Computed electron affinity and ionisation energy of single layers

The table lists electron affinity and ionisation energy for 13 single layers. We compute every value with AM05, running SIESTA.

| crystal | electron affinity (eV) | ionisation energy (eV) |
|---|---|---|
| MoTe2 | 3.66 | 4.79 |
| Bi3SbTe6 | 4.31 | 5.22 |
| GaIn5Te4Se2 | 3.82 | 5.33 |
| GaIn5Te2Se4 | 4.13 | 5.53 |
| AgSbBr4 | 4.48 | 5.80 |
| ZnCd3I8 | 3.56 | 6.01 |
| CrCl3 | 4.64 | 6.27 |
| ZnCd3Br8 | 3.28 | 6.91 |
| TiCdBr3Cl3 | 5.49 | 7.18 |
| ZnCd3Cl8 | 3.38 | 7.69 |
| ZnCl2 | 2.91 | 7.87 |
| ZrSnO4 | 5.57 | 8.03 |
| ZnCd3F8 | 4.61 | 8.63 |

If we scan the electron affinity column, ZrSnO4 comes out on top and ZnCl2 ends up at the bottom. If we plot ionisation energy against electron affinity for these crystals, we get no clear pattern. Compare CrCl3 and ZnCd3F8. Their electron affinity is nearly equal (4.64 eV and 4.61 eV), while their ionisation energy is clearly apart (6.27 eV and 8.63 eV). The 5 crystals that contain zinc have a mean electron affinity of 3.55 eV, and the others have one of 4.51 eV.